Calculations with PET-MAD-S 1.6, carried out in UPET, provided the surface energy and mean nearest-neighbour distance of the 16 films that contain lithium given in the table.

| crystal | crystal structure | film | surface energy (J/m²) | mean nearest-neighbour distance (Å) |
|---|---|---|---|---|
| Li2Sn5(100) | P4/mbm | 10.2 Å | 0.5 | 2.964 |
| LiCdAs(110) | half-Heusler | 4.5 Å | 0.6 | 2.622 |
| Li2S(110) | antifluorite | 6.0 Å | 0.6 | 2.403 |
| LiAgF2(11-20) | P6_3/mmc | 4.4 Å | 0.7 | 1.987 |
| RbLiS(100) | P4/nmm | 10.9 Å | 0.4 | 2.695 |
| Li2SiO3(110) | Cmc2_1 | 4.7 Å | 1.1 | 1.681 |
| LiCuPd2(110) | Heusler | 4.2 Å | 1.4 | 2.565 |
| LiMgSn(110) | half-Heusler | 4.5 Å | 0.5 | 2.787 |
| LiZnN(110) | half-Heusler | 10.4 Å | 1.1 | 2.054 |
| Li9BiSb2(001) | Immm | 13.9 Å | 0.6 | 2.762 |
| Li3Bi(0001) | P6_3/mmc | 4.3 Å | 0.4 | 2.677 |
| Li2SnN2(11-20) | P-3m1 | 9.8 Å | 1.5 | 2.056 |
| LiMgAs(100) | P4/nmm | 11.8 Å | 0.8 | 2.554 |
| LiNiIO6(11-20) | P312 | 5.0 Å | 1.4 | 1.815 |
| LiCu3(100) | I4/mmm | 3.6 Å | 1.2 | 2.398 |
| Li2Pt(11-20) | P6/mmm | 8.3 Å | 0.9 | 2.453 |

- The surface energies and mean nearest-neighbour distances in the table are broadly anticorrelated: crystals with a higher surface energy mostly show a smaller mean nearest-neighbour distance.
- This trend is not followed by LiCuPd2(110) and LiAgF2(11-20). For LiCuPd2(110), the surface energy is 1.4 J/m² and the mean nearest-neighbour distance is 2.565 Å, while for LiAgF2(11-20) they are 0.7 J/m² and 1.987 Å. Thus the surface energy of LiCuPd2(110) is higher, but its mean nearest-neighbour distance is larger.
- Of the crystals listed, Li2Sn5(100) has the largest mean nearest-neighbour distance (2.964 Å) and Li2SiO3(110) the smallest mean nearest-neighbour distance (1.681 Å).